**Maximum zone-centre phonon frequency without LO shift and minimum optical phonon frequency calculated for crystals that contain iridium**

Calculations with PET-OMat-S in UPET give the maximum zone-centre phonon frequency without LO shift and minimum optical phonon frequency of the 16 crystals that contain iridium listed in the table below.

| crystal | max. phonon at Γ, no LO shift (cm⁻¹) | min. optical phonon at Γ (cm⁻¹) |
|---|---|---|
| IrO2 (Pa-3) | 666.0 | 185 |
| CuIr (P4/mmm) | 235.6 | 160 |
| Al3Co2Ir (P4/mmm) | 413.3 | 121 |
| Sc3Al3Ga2Ir (P-62m) | 359.0 | 120 |
| PtRhIr2 (P4/mmm) | 188.6 | 101 |
| Be2AlGaIr4 (R-3m) | 375.4 | 95 |
| NiIrRuSi6 (Imm2) | 377.1 | 92 |
| Fe2CoPt2Ir3 (Pmm2) | 214.4 | 87 |
| PdIrSiGe (Pmn2_1) | 378.4 | 85 |
| Al6Co2NiIr3 (P-3m1) | 342.4 | 74 |
| Al6CoIr3 (P3m1) | 398.7 | 69 |
| Pt5IrSi5Ge (Pm) | 409.4 | 55 |
| MgIrAs2 (R3m) | 254.4 | 37 |
| Co6Ir (Cmcm) | 313.4 | -78 |
| BaZrIr6Si4 (P6/mmm) | 490.1 | -88 |
| HfVIr2O8 (C222) | 766.5 | -191 |

The highest minimum optical phonon frequency in the table belongs to IrO2 (185 cm⁻¹), the lowest to HfVIr2O8 (-191 cm⁻¹). One looks in vain here for a clear link between the minimum optical phonon frequency and the maximum zone-centre phonon frequency without LO shift.

In the table, a negative frequency denotes an imaginary one. Its presence tells us that the structure is not stable in the form considered here.